For 18 crystals of three elements, the density and mean nearest-neighbour distance were calculated with SevenNet-0 in SevenNet. The results are given below. The mean atomic mass is not a calculated result but follows directly from the formula.

```
crystal	structure	density (g/cm³)	mean atomic mass (u)	mean nearest-neighbour distance (Å)
TiW3C2	P6_3/mmc	13.501	103.90	2.262
Ta3VC4	Cmmm	12.388	80.23	2.180
HfTaN2	P3m1	11.517	96.86	2.036
NiAuSn2	P-3m1	10.067	123.27	2.661
TaNb4N5	R-3m	9.271	62.26	2.183
AgBiSe2	R-3m	7.781	118.70	2.915
Sr3PbO4	Pm-3m	6.212	66.76	2.613
Zn3Te2Se	P3m1	5.324	88.39	2.589
Ge2SnSe3	Cm	5.303	83.48	2.697
Ge2SeS	R-3m	4.902	64.07	2.769
SnSeS	R3m	4.833	76.58	2.658
Mg3Zn2O5	R-3m	4.774	28.37	2.133
AlGa2As3	C222	4.569	65.20	2.482
TiV3O8	Pmmm	4.365	27.39	1.954
Sc3GaO6	R-3	4.358	30.06	2.033
SrMgF4	P4/mmm	3.856	31.32	2.299
ZrSi5N8	Pm	3.467	24.55	1.763
SiC2N4	Pn-3m	1.205	15.45	1.277
```

The mean atomic mass mostly increases along with the density, with some exceptions. The tendency does not hold for Ta3VC4 and AgBiSe2. Although Ta3VC4 has a higher density (12.388 g/cm³ against 7.781 g/cm³), its mean atomic mass is lower (80.23 u against 118.70 u). With a volume per atom of 25.332 Å³, the atoms of AgBiSe2 occupy more space than those of Ta3VC4, which need 10.754 Å³. This outweighs their larger mass and makes AgBiSe2 the less dense crystal. Despite a similar density of 4.833 g/cm³ for SnSeS and 4.774 g/cm³ for Mg3Zn2O5, the two differ in mean atomic mass: 76.58 u against 28.37 u. The density ranges from 1.205 g/cm³ for SiC2N4 to 13.501 g/cm³ for TiW3C2. Splitting the table, the 3 crystals that contain tantalum give a mean density of 11.059 g/cm³ and the others a mean of 5.634 g/cm³.